## Crystals with the fcc structure and their calculated elastic constant C44, bulk modulus, mean nearest-neighbour distance and shear modulus

The table below contains 9 crystals with the fcc structure, together with their elastic constant C44, bulk modulus, mean nearest-neighbour distance and shear modulus as calculated in VASP 6.6.1 with optB88-vdW.

| crystal | C44 (GPa) | bulk modulus (GPa) | mean nearest-neighbour distance (Å) | shear modulus (GPa) |
|---|---|---|---|---|
| Rh | 182 | 260.3 | 2.7083 | 151.6 |
| Pt | 58 | 247.2 | 2.8141 | 49.7 |
| Ni | 121 | 199.4 | 2.4815 | 89.2 |
| Au | 25 | 143.8 | 2.9415 | 16.9 |
| Cu | 73 | 140.2 | 2.5639 | 47.7 |
| Hf | 63 | 106.6 | 3.1502 | 45.9 |
| Ag | 42 | 97.8 | 2.9199 | 27.6 |
| Zr | 46 | 93.3 | 3.1883 | 31.6 |
| Al | 21 | 69.4 | 2.8657 | 19.3 |

The mean nearest-neighbour distance ranges from 2.4815 Å for Ni to 3.1883 Å for Zr. As a general tendency, the mean nearest-neighbour distance is smaller where the shear modulus is higher. An exception is found in Hf and Al: although the shear modulus of Hf is higher (45.9 GPa against 19.3 GPa), its mean nearest-neighbour distance is larger than that of Al (3.1502 Å against 2.8657 Å).